Net spin moment per atom and surface energy of films with (110) faces

For 7 films with (110) faces we have calculated the net spin moment per atom and surface energy with LDA, using SIESTA 5.4.2, and the results are collected in the following table.

| crystal | crystal structure | film | net moment per atom (μB) | surface energy (J/m²) |
|---|---|---|---|---|
| FeNi(110) | P4/mmm | 3.5 Å | 1.76 | 3.34 |
| Fe2PdPt(110) | Pmmm | 8.7 Å | 1.64 | 2.43 |
| MnNiSb(110) | half-Heusler | 4.1 Å | 1.33 | 1.72 |
| MnPtSb(110) | half-Heusler | 6.6 Å | 1.33 | 1.44 |
| MnGa(110) | P4/mmm | 11.3 Å | 1.18 | 1.98 |
| MnNi2Sb(110) | Heusler | 4.2 Å | 1.12 | 1.60 |
| MnZnS2(110) | P4/mmm | 9.8 Å | 1.04 | 0.64 |

The table suggests that the surface energy generally follows the net spin moment per atom: crystals whose net spin moment per atom is larger mostly have a surface energy that is higher too. MnPtSb(110) is one case that doesn't fit. Its net spin moment per atom of 1.33 μB is larger than the 1.18 μB of MnGa(110). Its surface energy of 1.44 J/m² is lower than the 1.98 J/m² of MnGa(110). In the table, FeNi(110) has the highest surface energy and MnZnS2(110) the lowest, with values of 3.34 J/m² and 0.64 J/m² respectively.